7 crystals of space group Cmm2 that contain copper are listed below with their density, mean nearest-neighbour distance and lattice parameter b. All values were calculated with PBEsol in VASP. Whether each crystal can actually be made is not settled by these calculations. Some are known only on paper.

```
crystal	density (g/cm³)	mean nearest-neighbour distance (Å)	b (Å)
Al5Co3Cu4	6.1	2.34	8.2423
Al5Cu4Ag3	6.6	2.52	8.3902
Al5Cu4Pt3	9.6	2.44	8.9372
KEuCu5Pd5	8.7	2.59	9.0541
Al7CoCu4	5.0	2.41	8.3708
TaCu3As2I2	6.7	2.45	8.1568
CdCuB4H16	2.2	1.29	8.0430
```

Where the lattice parameter b is larger, the mean nearest-neighbour distance is usually larger too. One case against the trend: for Al7CoCu4 the lattice parameter b is 8.3708 Å and the mean nearest-neighbour distance is 2.41 Å, for TaCu3As2I2 the lattice parameter b is 8.1568 Å and the mean nearest-neighbour distance is 2.45 Å. The larger lattice parameter b here comes with the smaller mean nearest-neighbour distance. For KEuCu5Pd5 the lattice parameter b is 9.0541 Å, the largest lattice parameter b listed. For CdCuB4H16 it is 8.0430 Å, the smallest lattice parameter b listed.